Results for point defects in crystals that contain nitrogen: maximum atomic spin moment and gap between filled and empty levels

The table lists the maximum atomic spin moment and gap between filled and empty levels of 6 point defects in crystals that contain nitrogen, calculated with PBE+D4 in CP2K. The crystal structures used here had been relaxed beforehand with PBEsol.

```
crystal  crystal structure                                                                defect  max. spin moment of an atom (μB)  gap between filled and empty levels (eV)
Si3N4                 P31c                             N vacancy (site 1 of 4), cell of 27 atoms                              0.49                                     0.509
AlN               wurtzite  C-doped, +0.75% biaxial strain in the (0001) plane, cell of 36 atoms                              0.58                                     0.341
GaAlN2                P3m1                                          Al vacancy, cell of 35 atoms                              0.73                                     0.318
MgSiN2               I-42d                                           N vacancy, cell of 31 atoms                              0.40                                     0.000
Si3C3N8                 Pm                             N vacancy (site 4 of 8), cell of 41 atoms                              0.47                                     0.000
ZnSiN2                 R3m                     7.14% C, −1.2% biaxial strain in the (0001) plane                              0.38                                     0.000
```

In general, a larger gap between filled and empty levels goes with a larger maximum atomic spin moment in this table, although the relation does not hold for every pair. An exception to this tendency is the N vacancy in Si3N4: its gap between filled and empty levels is larger than that of the Al vacancy in GaAlN2 (0.509 eV against 0.318 eV), yet its maximum atomic spin moment is smaller (0.49 μB against 0.73 μB).